# Crystals of space group Cm: calculated minimum optical phonon frequency, maximum zone-centre phonon frequency without LO shift and Young's modulus

Here I collect 14 crystals of space group Cm and give their minimum optical phonon frequency, maximum zone-centre phonon frequency without LO shift and Young's modulus, each calculated with MACE-MPA-0 using MACE.

```json
[
  {"crystal": "Hg4Se3S", "min. optical phonon at Γ (cm⁻¹)": 19.3, "max. phonon at Γ, no LO shift (cm⁻¹)": 214.83, "Young's modulus (GPa)": 33.79},
  {"crystal": "KEuAl2Au2", "min. optical phonon at Γ (cm⁻¹)": 48.8, "max. phonon at Γ, no LO shift (cm⁻¹)": 240.89, "Young's modulus (GPa)": 42.18},
  {"crystal": "MnZn5Te4Se2", "min. optical phonon at Γ (cm⁻¹)": 45.6, "max. phonon at Γ, no LO shift (cm⁻¹)": 207.73, "Young's modulus (GPa)": 53.38},
  {"crystal": "AlGa4BAs6", "min. optical phonon at Γ (cm⁻¹)": 64.8, "max. phonon at Γ, no LO shift (cm⁻¹)": 426.76, "Young's modulus (GPa)": 85.95},
  {"crystal": "Mg3Zn2HgO6", "min. optical phonon at Γ (cm⁻¹)": 35.6, "max. phonon at Γ, no LO shift (cm⁻¹)": 571.58, "Young's modulus (GPa)": 90.55},
  {"crystal": "CrFeCo2N4", "min. optical phonon at Γ (cm⁻¹)": 54.0, "max. phonon at Γ, no LO shift (cm⁻¹)": 456.60, "Young's modulus (GPa)": 98.92},
  {"crystal": "Si10GeC", "min. optical phonon at Γ (cm⁻¹)": 82.2, "max. phonon at Γ, no LO shift (cm⁻¹)": 516.64, "Young's modulus (GPa)": 109.83},
  {"crystal": "Fe3Co2Ni2", "min. optical phonon at Γ (cm⁻¹)": 130.8, "max. phonon at Γ, no LO shift (cm⁻¹)": 269.17, "Young's modulus (GPa)": 165.66},
  {"crystal": "HfTaNb5N7", "min. optical phonon at Γ (cm⁻¹)": 62.1, "max. phonon at Γ, no LO shift (cm⁻¹)": 586.95, "Young's modulus (GPa)": 229.84},
  {"crystal": "CoNi3Pt2", "min. optical phonon at Γ (cm⁻¹)": 94.7, "max. phonon at Γ, no LO shift (cm⁻¹)": 254.06, "Young's modulus (GPa)": 241.26},
  {"crystal": "TaNbP2", "min. optical phonon at Γ (cm⁻¹)": 87.3, "max. phonon at Γ, no LO shift (cm⁻¹)": 254.18, "Young's modulus (GPa)": 282.46},
  {"crystal": "Zr2Hf4CN5", "min. optical phonon at Γ (cm⁻¹)": 89.6, "max. phonon at Γ, no LO shift (cm⁻¹)": 526.28, "Young's modulus (GPa)": 381.39},
  {"crystal": "W2Si3Ge", "min. optical phonon at Γ (cm⁻¹)": 124.5, "max. phonon at Γ, no LO shift (cm⁻¹)": 381.14, "Young's modulus (GPa)": 441.24},
  {"crystal": "Hf2Ta3NbC6", "min. optical phonon at Γ (cm⁻¹)": 91.0, "max. phonon at Γ, no LO shift (cm⁻¹)": 726.14, "Young's modulus (GPa)": 545.65}
]
```

The highest Young's modulus in the table belongs to Hf2Ta3NbC6, at 545.65 GPa, and the lowest to Hg4Se3S, at 33.79 GPa. A higher Young's modulus usually goes with a higher minimum optical phonon frequency here. Zr2Hf4CN5 and Fe3Co2Ni2 go against this: with 381.39 GPa against 165.66 GPa, Zr2Hf4CN5 has the higher Young's modulus, while its minimum optical phonon frequency (89.6 cm⁻¹) is lower than that of Fe3Co2Ni2 (130.8 cm⁻¹). If I take the 3 crystals that contain hafnium, their Young's moduli average 385.63 GPa. For the rest of the table the average is 149.57 GPa.